**Lanthanum vacancies: maximum gap near the Fermi level and outward shift of the neighbours**

Below are the maximum gap near the Fermi level and outward shift of the neighbours of 7 lanthanum vacancies, each calculated with r2SCAN using VASP 6.6.1.

```
crystal    crystal structure                                      defect  max. gap near the Fermi level (eV)  mean outward shift of neighbours (Å)
La2O3                   Ia-3  La vacancy (site 1 of 2), cell of 39 atoms                               3.468                                  0.48
LaYO3                   P2/m                La vacancy, cell of 29 atoms                               3.046                                  0.39
LaTlSe2                 R-3m                La vacancy, cell of 27 atoms                               2.085                                  0.30
LaCuSeO               P4/nmm                La vacancy, cell of 31 atoms                               2.298                                  0.24
La2TaNbO8                 P2  La vacancy (site 2 of 2), cell of 23 atoms                               2.328                                  0.14
LaGaO3                  R-3c                La vacancy, cell of 29 atoms                               3.344                                  0.14
LaCl3                 P6_3/m                La vacancy, cell of 23 atoms                               3.995                                  0.07
```

In this table, the outward shift of the neighbours and the maximum gap near the Fermi level show no clear relation.